Calculations with VASP 6.6.1 at the LAK level yielded the change in volume per atom, distance to the site's neighbours and density of states near the Fermi level reported below for 8 point defects in crystals that contain ruthenium.

```
crystal,crystal structure,defect,change in volume (%),mean distance to neighbours (Å),DOS within 0.4 eV of the Fermi level (states/eV per atom)
NbRu3,Cu3Au type,16.7% Co,-2.7,2.7585,1.1
Ru,fcc,"Co-doped, cell of 27 atoms",-0.8,2.6932,1.1
YRu3B2,P6/mmm,25% C,-1.1,2.1734,0.6
IrRu3O8,Pmmm,"Sb-doped, cell of 24 atoms",1.6,1.9926,0.5
IrRuO4,Cmmm,"Cl-doped, −1.5% biaxial strain in the (100) plane, cell of 24 atoms",4.2,2.2475,0.5
LaRu2Si2,I4/mmm,25% Sb,6.1,2.6018,0.4
Al6NiRu,P-6m2,"Ag-doped, cell of 32 atoms",1.5,2.7274,0.3
Ba2HfRuO6,Fm-3m,16.7% N,2.1,2.0933,0.1
```

Across the table, the density of states near the Fermi level generally runs opposite to the change in volume per atom: where the change in volume per atom is larger, the density of states near the Fermi level is usually lower. For Cl-doped IrRuO4 and Ag-doped Al6NiRu the tendency does not hold. With 4.2 %, the change in volume per atom of Cl-doped IrRuO4 is larger than the 1.5 % of Ag-doped Al6NiRu, yet its density of states near the Fermi level, 0.5 states/eV per atom, is higher than 0.3 states/eV per atom. Another case of this kind is LaRu2Si2 with 25% Sb, whose change in volume per atom of 6.1 % exceeds the 2.1 % of Ba2HfRuO6 with 16.7% N, yet whose density of states near the Fermi level of 0.4 states/eV per atom is higher than the corresponding 0.1 states/eV per atom. The 3 crystals that contain oxygen have a mean density of states near the Fermi level of 0.4 states/eV per atom, while the remaining ones average 0.7 states/eV per atom.